**Results for crystals of two elements: degree of spin polarisation near the Fermi level and volume per atom**

This memo covers 10 crystals of two elements. For each one the table gives degree of spin polarisation near the Fermi level and volume per atom, as calculated with PBE in GPAW 26.7.0.

| crystal | structure | degree of spin polarisation (%) | volume per atom (Å³) |
|---|---|---|---|
| FeCo3 | P4/mmm | 66.91 | 11.230 |
| FeGe | P6_3/mmc | 57.39 | 17.845 |
| ZnNi3 | Cu3Au type | 44.17 | 11.448 |
| Mn2Sb | P4/nmm | 43.41 | 16.490 |
| Co2Si | antifluorite | 42.41 | 12.310 |
| NbMn | Cmmm | 38.48 | 14.554 |
| TaMn | Cmmm | 35.65 | 14.750 |
| FeS | zinc blende | 28.89 | 15.355 |
| FeGe | NiAs type | 21.18 | 13.710 |
| FeSi | NiAs type | 15.46 | 11.545 |

We could not find any clear link between degree of spin polarisation near the Fermi level and volume per atom in these results. The degree of spin polarisation near the Fermi level is highest for FeCo3, at 66.91 %, and lowest for FeSi, at 15.46 %. Although ZnNi3 and Mn2Sb nearly match in degree of spin polarisation near the Fermi level, at 44.17 % and 43.41 %, they are well apart in volume per atom, at 11.448 Å³ and 16.490 Å³.

As a rule, PBE gives slightly too large volumes and therefore slightly too low densities.